### Crystals of space group R3 that contain germanium: Debye temperature and minimum optical phonon frequency

The table lists Debye temperature and minimum optical phonon frequency for 10 crystals of space group R3 that contain germanium. All values were obtained from MACE-MPA-0 calculations in MACE.

| crystal | elastic Debye temperature (K) | min. optical phonon at Γ (cm⁻¹) |
|---|---|---|
| Nb2GeO6 | 363.20 | 36 |
| ZnCdGePbO6 | 331.75 | 93 |
| Si3Ge3N8 | 762.96 | 168 |
| Ni4Si3Ge | 415.72 | 126 |
| Pt3RuSi3Ge | 195.67 | 56 |
| Mg2TiGeS6 | 308.18 | 70 |
| MgGeSn2O6 | 390.92 | 61 |
| ZrSi5Ge2C4 | 483.06 | 102 |
| Si5Ge2PbC4 | 372.01 | 50 |
| Ru4Si3Ge | 489.18 | 119 |

The highest Debye temperature in the table belongs to Si3Ge3N8 (762.96 K), the lowest to Pt3RuSi3Ge (195.67 K). The data show a tendency for Debye temperature to be higher where minimum optical phonon frequency is higher. An exception is Mg2TiGeS6, whose minimum optical phonon frequency of 70 cm⁻¹ exceeds that of Si5Ge2PbC4 (50 cm⁻¹), yet whose Debye temperature (308.18 K) is lower than that of Si5Ge2PbC4 (372.01 K). A further exception is ZnCdGePbO6: its minimum optical phonon frequency of 93 cm⁻¹ is higher than the 61 cm⁻¹ of MgGeSn2O6, yet its Debye temperature of 331.75 K is lower than that of MgGeSn2O6 (390.92 K).